The change in volume per atom and distance to the site's neighbours of 9 point defects in crystals that contain tin were computed with tblite, using GFN1-xTB, and are shown in the following table.

| crystal | crystal structure | defect | change in volume (%) | mean distance to neighbours (Å) |
|---|---|---|---|---|
| Si3GeSn2 | P3m1 | 12.5% Bi | 0.8 | 2.71 |
| SiSn | P-6m2 | 12.5% Pb | 0.5 | 2.75 |
| Si5Ge4Sn | R3m | 8.33% Sb | 0.4 | 2.65 |
| Ge2Sn | P3m1 | As-doped, cell of 24 atoms | 0.3 | 2.64 |
| SiGe6Sn5 | P3m1 | 6.67% Sb | 0.3 | 2.68 |
| Si5GeSn4 | R3m | 6.67% P | -0.5 | 2.53 |
| SiGe2Sn3 | Imm2 | 25% As | -0.6 | 2.62 |
| Si3Ge6Sn | Cm | B-doped, cell of 30 atoms | -3.3 | 2.16 |
| Si5Sn7 | P3m1 | 14.3% Al | -5.0 | 2.54 |

The change in volume per atom ranges from -5.0 % for Si5Sn7 with 14.3% Al to 0.8 % for Si3GeSn2 with 12.5% Bi. On the whole, a larger change in volume per atom goes together with a larger distance to the site's neighbours in this table. One exception is Si3GeSn2 with 12.5% Bi. Its change in volume per atom is larger than that of SiSn with 12.5% Pb (0.8 % against 0.5 %), and still its distance to the site's neighbours, at 2.71 Å, is smaller than that of SiSn with 12.5% Pb, at 2.75 Å.